The following values of mean nearest-neighbour distance, formation energy and bulk modulus for 12 crystals that contain beryllium are calculated, not measured. The calculations used SevenNet-l3i5 as implemented in SevenNet 0.13.0.

| crystal | mean nearest-neighbour distance (Å) | formation energy (eV/atom) | bulk modulus (GPa) |
|---|---|---|---|
| La2YScBe4O10 (P1) | 1.765 | −3.08 | 83.59 |
| Zn6Be2TeSeS6 (Pm) | 2.322 | −0.72 | 67.07 |
| BeCdSeS (Pmm2) | 2.305 | −0.71 | 62.68 |
| MnBeSeS (Pmm2) | 2.267 | −0.67 | 76.72 |
| Zn2Be2TeSe3 (Pmm2) | 2.355 | −0.65 | 59.52 |
| Mn3BeSe4 (P-43m) | 2.395 | −0.48 | 65.41 |
| NaBeAs (P6_3/mmc) | 2.529 | −0.41 | 43.00 |
| Be2Cd3Te5 (R3m) | 2.656 | −0.36 | 39.14 |
| Be4HgTe5 (I-4m2) | 2.505 | −0.32 | 43.95 |
| MgBeSi2As4 (I-4) | 2.360 | −0.23 | 64.55 |
| LiBeCuIr (F-43m) | 2.427 | −0.19 | 193.32 |
| MgBePb2As4 (I-4) | 2.443 | −0.09 | 50.46 |

The formation energy is highest for MgBePb2As4, at −0.09 eV/atom, and lowest for La2YScBe4O10, at −3.08 eV/atom. Where the mean nearest-neighbour distance is larger, the formation energy is usually higher too, although the relation is not strict. NaBeAs does not follow this pattern: its mean nearest-neighbour distance is larger than that of MgBeSi2As4 (2.529 Å against 2.360 Å), yet its formation energy is lower (−0.41 eV/atom against −0.23 eV/atom).